Sheets that contain tin: density of states near the Fermi level, mean nearest-neighbour distance and work function

Calculated density of states near the Fermi level, mean nearest-neighbour distance and work function for 8 sheets that contain tin. Method: r2SCAN. Code: VASP 6.6.1.

```
crystal,DOS within 0.2 eV of the Fermi level (states/eV per atom),mean nearest-neighbour distance (Å),work function (eV)
SiSn2Te4Se2,0.213,2.70,5.276
TiSnSe3S,0.174,2.54,6.131
TiSnTe4,0.319,2.81,5.371
ZrSn2Te4Se2,0.255,2.82,5.448
GeSn2Te4Se2,0.331,2.77,5.405
TiSnSe4,0.191,2.61,5.947
HfSn2Te4Se2,0.256,2.80,5.434
SnTeSe,0.593,2.86,5.473
```

Where the mean nearest-neighbour distance is larger, the density of states near the Fermi level is mostly higher as well. Compare ZrSn2Te4Se2 and GeSn2Te4Se2. ZrSn2Te4Se2 has the larger mean nearest-neighbour distance, 2.82 Å against 2.77 Å. But its density of states near the Fermi level is lower, 0.255 states/eV per atom against 0.331 states/eV per atom. Density of states near the Fermi level runs from 0.174 states/eV per atom for TiSnSe3S up to 0.593 states/eV per atom for SnTeSe.